Computed values of Debye temperature and elastic constant C12 for crystals of space group P-3m1

The table lists the Debye temperature and elastic constant C12 of 8 crystals of space group P-3m1, calculated with PET-OMat-S in UPET 0.3.1.

```
crystal    elastic Debye temperature (K)  C12 (GPa)
Al2GaAs3                           302.8         47
SrMg2Bi2                           196.0         18
Zn2NiO3                            492.0        131
CoCu                               405.1        136
AlCu2Ag                            291.3         98
Co2PtSi6                           390.8         98
Zr4NbCrN6                          619.1        150
CrAgTe2                            167.0         44
```

No crystal here exceeds Zr4NbCrN6 in elastic constant C12, and none falls below SrMg2Bi2. In most cases, where the elastic constant C12 is higher, the Debye temperature is higher too. The tendency does not hold for CoCu and Zn2NiO3. Although CoCu has a higher elastic constant C12 (136 GPa, compared with 131 GPa), its Debye temperature is lower: 405.1 K against 492.0 K.